### Results for crystals that contain zirconium: density and elastic constant C12

The table lists the density and elastic constant C12 of 10 crystals that contain zirconium, calculated with SevenNet-l3i5 in SevenNet 0.13.0.

```
crystal      structure  density (g/cm³)  C12 (GPa)
Zr2HfNb2N5        I4mm             8.78     255.55
Zr3HfN4         P4/mmm             8.70     212.02
ZrHfNbAlO8         I-4             6.57     184.71
Zr2HfNbN4        I-4m2             8.97     161.65
Mg2ZrSnO6       P4/mmm             4.34     160.01
ZrHfFe2Si2       P-62m             8.22     142.31
Sr2ZrPbO6       P4/mmm             6.21     104.77
Zr3Si3N8            R3             4.68     103.23
Ba3ZrSn2O9       P-3m1             6.58      85.53
Zr3Cu3AuPb2      P-62m            10.33      83.34
```

We saw no clear link between the elastic constant C12 and the density of these crystals.